Results for crystals of four elements: densities of states near the Fermi level

For 21 crystals of four elements, the densities of states near the Fermi level were calculated with LDA, using SIESTA, and the results are collected in the table. The structures used here had been relaxed beforehand with a different method, r2SCAN. No calculation enters the mean atomic mass, which follows from the composition given by each formula.

```
crystal,DOS within 0.2 eV of the Fermi level (states/eV per atom),mean atomic mass (u)
Zr2Hf2CN3 (P3m1),0.26,74.2
CoNiRuSi6 (P3m1),0.36,43.0
ZrHf2TiSi4 (Pm),0.28,76.1
TiTaAl5Mo (P4/mmm),0.63,57.5
Nb2VCN2 (I4/mmm),0.54,46.1
TiTaVSi6 (P2),0.29,49.8
Ni2Ir3RuSi3 (P3m1),0.69,97.7
ZrTi2TaN4 (C2/m),0.41,53.0
NiPtSiGe (P2_1/m),0.37,88.6
HfCoNiSi2 (Cmme),0.59,70.5
AlGaBiN (Pmm2),0.35,79.9
CoPd2W2Si4 (P3m1),0.61,83.5
HfCoCu2Se4 (I-42m),0.58,85.0
ZrMo3CN3 (Amm2),0.53,54.1
TaV2CN2 (Amm2),0.59,53.8
TiNbCN (P4mm),0.42,41.7
TaNb3Bi2As2 (Cm),0.29,128.4
ZrHfNbN3 (P3m1),0.34,67.4
ZrHf2WN4 (P3m1),0.40,86.0
Ta2WMoP4 (Pmm2),0.39,95.7
VIrRuGe (P4mm),0.86,104.2
```

- Sorting by mean atomic mass does not put the density of states near the Fermi level values into any recognisable order.
- For the 3 crystals that contain ruthenium, the density of states near the Fermi level averages 0.64 states/eV per atom. The others average 0.44 states/eV per atom.
- The density of states near the Fermi level spans from 0.26 states/eV per atom for Zr2Hf2CN3 to 0.86 states/eV per atom for VIrRuGe.

Whether each of these crystals can actually be made is not something these calculations answer. Some of them exist only on paper.